## Defect formation energy and outward shift of the neighbours for a set of antimony vacancies

We calculated the defect formation energy and outward shift of the neighbours of 12 antimony vacancies with PBEsol, using VASP 6.6.1. The results are given in the table.

| crystal | crystal structure | defect | defect formation energy (eV) | mean outward shift of neighbours (Å) |
|---|---|---|---|---|
| GaIn3Sb4 | Amm2 | Sb vacancy (next to 2 Ga and 2 In), cell of 31 atoms | 2.4 | -0.10 |
| SrCuSb | P6_3/mmc | Sb vacancy, cell of 23 atoms | 3.6 | 0.05 |
| GeSb2Te4 | – | Sb vacancy (site 1 of 2), sheet, cell of 27 atoms | 0.9 | -0.11 |
| Al4Sb2AsP | Cm | Sb vacancy (site 2 of 2), cell of 31 atoms | 2.3 | -0.27 |
| GaInBiSb | R3m | Sb vacancy, cell of 27 atoms | 1.3 | -0.75 |
| TaRuSb | half-Heusler | Sb vacancy, cell of 23 atoms | 5.6 | 0.00 |
| BiSb3Te6 | Cm | Sb vacancy (site 2 of 3), cell of 29 atoms | 1.2 | -0.05 |
| AlSb | zinc blende | Sb vacancy, cell of 31 atoms | 3.6 | -0.37 |
| TlSbPBr | R3m | Sb vacancy, cell of 27 atoms | 1.6 | 0.09 |
| Al3Sb2As | Imm2 | Sb vacancy, cell of 29 atoms | 3.2 | -0.35 |
| Al6GaSb7 | I-4m2 | Sb vacancy (site 1 of 4), cell of 27 atoms | 2.6 | -0.25 |
| NaSbTe2 | R-3m | Sb vacancy, cell of 27 atoms | 2.5 | 0.05 |

The defect formation energy is highest for the Sb vacancy in TaRuSb and lowest for the Sb vacancy in GeSb2Te4. The defect formation energy and the outward shift of the neighbours show no clear relation in this table. The 3 crystals that contain tellurium have a mean defect formation energy of 1.5 eV. The others have a mean of 2.9 eV.